For this report, 13 crystals of space group Imma were studied. Their maximum lasting d-shell moment, Sommerfeld coefficient and maximum instantaneous d-shell moment, as calculated with PBEsol+DMFT in w2dynamics, are shown in the table. The crystal structures used here had been relaxed beforehand with a different method, r2SCAN. The DMFT results are for the paramagnetic state at 600 K. The mean atomic mass is included for comparison. It is found from the formula rather than from the calculations.

| crystal | max. lasting moment of a d shell (μB) | Sommerfeld coefficient γ (mJ/(K²·mol of atoms)) | max. instantaneous moment of a d shell (μB) | mean atomic mass (u) |
|---|---|---|---|---|
| LaFeCo | 1.96 | 24.6 | 2.4 | 84.6 |
| YFeCo | 1.73 | 19.0 | 2.3 | 67.9 |
| ScFeCo | 1.33 | 12.2 | 2.1 | 53.2 |
| ZrFeCo | 1.07 | 7.9 | 2.1 | 68.7 |
| NiBiO3 | 0.64 | 2.6 | 1.4 | 63.1 |
| TiAlCu | 0.54 | 5.4 | 1.7 | 46.1 |
| VMoN | 0.21 | 1.5 | 1.8 | 53.6 |
| VIr2W | 0.20 | 1.5 | 1.8 | 154.8 |
| InRuPb | 0.14 | 1.9 | 1.5 | 141.0 |
| AlCoGe | 0.12 | 2.0 | 1.3 | 52.8 |
| TiMoN | 0.11 | 1.7 | 1.7 | 52.6 |
| AlCuMo | 0.10 | 1.0 | 1.8 | 62.2 |
| WMoN | 0.06 | 1.3 | 1.7 | 97.9 |

- Looking at the Sommerfeld coefficient, the two ends of the range are LaFeCo with 24.6 mJ/(K²·mol of atoms) and AlCuMo with 1.0 mJ/(K²·mol of atoms).
- Crystals with a larger maximum lasting d-shell moment mostly have a larger Sommerfeld coefficient as well, although this is a tendency and not a strict rule.
- VMoN and AlCoGe go against this tendency. VMoN has the larger maximum lasting d-shell moment of the two (0.21 μB against 0.12 μB), but its Sommerfeld coefficient (1.5 mJ/(K²·mol of atoms)) is smaller than that of AlCoGe (2.0 mJ/(K²·mol of atoms)).
- The series ScFeCo 12.2 mJ/(K²·mol of atoms), YFeCo 19.0 mJ/(K²·mol of atoms), LaFeCo 24.6 mJ/(K²·mol of atoms) changes only one element, which moves down a group of the periodic table. The Sommerfeld coefficient increases at each step.